The band gaps shown here for 10 crystals of space group Pmm2 that contain oxygen come from WC calculations run in Quantum ESPRESSO. Structures used here come from an earlier relaxation with PBE. Unlike the other columns, the mean atomic mass comes directly from the formula.

| crystal | mean atomic mass (u) | band gap (eV) |
|---|---|---|
| ZrHf2NbO8 | 55.76 | 0.0 |
| ZrHf2VO8 | 52.26 | 0.0 |
| HfNb3O8 | 48.77 | 0.0 |
| InCuSO | 56.61 | 0.0 |
| HfTiGe2O6 | 46.76 | 1.6 |
| Ba2HfTiO6 | 59.70 | 2.4 |
| BaHf2SnO6 | 70.90 | 3.1 |
| SrHf2PbO6 | 74.78 | 3.2 |
| BaCaHf2O6 | 63.04 | 3.5 |
| ZrHf3O8 | 62.89 | 4.4 |

The table shows a tendency for a higher mean atomic mass to go along with a larger band gap. Against the tendency, ZrHf2NbO8 has a higher mean atomic mass than HfTiGe2O6 (55.76 u against 46.76 u) and still a band gap that is smaller, 0.0 eV against 1.6 eV. Of the crystals in the table, 3 contain barium. Their mean band gap is 3.0 eV, while the remaining ones average 1.3 eV.